A table of band gaps for crystals that contain gallium

This table summarizes band gaps of 11 crystals that contain gallium, as computed at the PBE level with Quantum ESPRESSO 7.5. The structures used here come from relaxations with LDA. Mean atomic masses follow directly from the chemical formulae and were not computed. No conclusion on whether these crystals can be made follows from the calculations, and some have never been made.

| crystal | band gap (eV) | mean atomic mass (u) |
|---|---|---|
| AlGaSbAs (R3m) | 0.5 | 73.35 |
| AlGaSbAs (Pm) | 0.0 | 73.35 |
| Ga5InAs3P3 (P3m1) | 0.3 | 65.09 |
| Ga5SbAs2P2 (R3m) | 0.0 | 68.22 |
| GaCuSe2 (I-42d) | 0.3 | 72.80 |
| GaInSbAs (R3m) | 0.0 | 95.31 |
| Al5GaN6 (P31m) | 3.9 | 24.06 |
| Ga4AsP3 (Amm2) | 1.3 | 55.84 |
| AlGaInN3 (P2_1) | 1.8 | 42.26 |
| Ga7InSb8 (P3m1) | 0.0 | 98.56 |
| GaAuC2O6 (R-3) | 1.5 | 38.67 |

The 5 crystals that contain antimony have a mean band gap of 0.1 eV, the others 1.5 eV. A higher mean atomic mass mostly goes with a smaller band gap, though not in every case. For AlGaSbAs (R3m) and Ga5SbAs2P2, the trend is reversed: 73.35 u against 68.22 u in mean atomic mass, but 0.5 eV against 0.0 eV in band gap, so the band gap of AlGaSbAs (R3m) is larger.